For 9 crystals that contain aluminium I computed the mean nearest-neighbour distance, density and net spin moment per atom with PBEsol in VASP 6.6.1, and the results are collected in the table below. The mean atomic mass in the table is not a calculated result but follows directly from the formula.

| crystal | structure | mean nearest-neighbour distance (Å) | density (g/cm³) | net moment per atom (μB) | mean atomic mass (u) |
|---|---|---|---|---|---|
| EuAl9CoPd | P-6m2 | 2.52 | 4.38 | 0.601 | 46.7 |
| EuAl3Ga | I-4m2 | 2.71 | 4.95 | 1.380 | 60.5 |
| TmAl3 | Cu3Au type | 2.96 | 5.67 | 0.313 | 62.5 |
| Ti2AlBiO6 | R3 | 1.98 | 6.45 | 0.144 | 42.8 |
| TaCr2AlSe6 | R3 | 2.50 | 6.67 | 0.429 | 78.6 |
| Al4CoNi2Rh | P4/mmm | 2.48 | 6.68 | 0.064 | 48.4 |
| Al6CoNi3Rh2 | Pmm2 | 2.50 | 6.83 | 0.037 | 50.2 |
| Al6CoNi4Pt | P4/mmm | 2.49 | 7.45 | 0.014 | 54.2 |
| AlCoNiCu | P4mm | 2.44 | 7.56 | 0.408 | 52.0 |

On the whole, a higher density goes along with a smaller net spin moment per atom in this set. One pair that goes against the trend is AlCoNiCu and Al4CoNi2Rh. The density is 7.56 g/cm³ for AlCoNiCu and 6.68 g/cm³ for Al4CoNi2Rh, while the net spin moment per atom is 0.408 μB and 0.064 μB, so the net spin moment per atom of AlCoNiCu is larger despite its higher density.

TaCr2AlSe6 versus TmAl3 breaks the pattern too. Although TaCr2AlSe6 is the one with the higher density (6.67 g/cm³, where TmAl3 has 5.67 g/cm³), its net spin moment per atom is larger, with 0.429 μB for TaCr2AlSe6 compared with 0.313 μB for TmAl3. The density is highest for AlCoNiCu, at 7.56 g/cm³, and lowest for EuAl9CoPd, at 4.38 g/cm³. Splitting the table, the 4 crystals that contain nickel come to a mean density of 7.13 g/cm³, and the others to 5.62 g/cm³.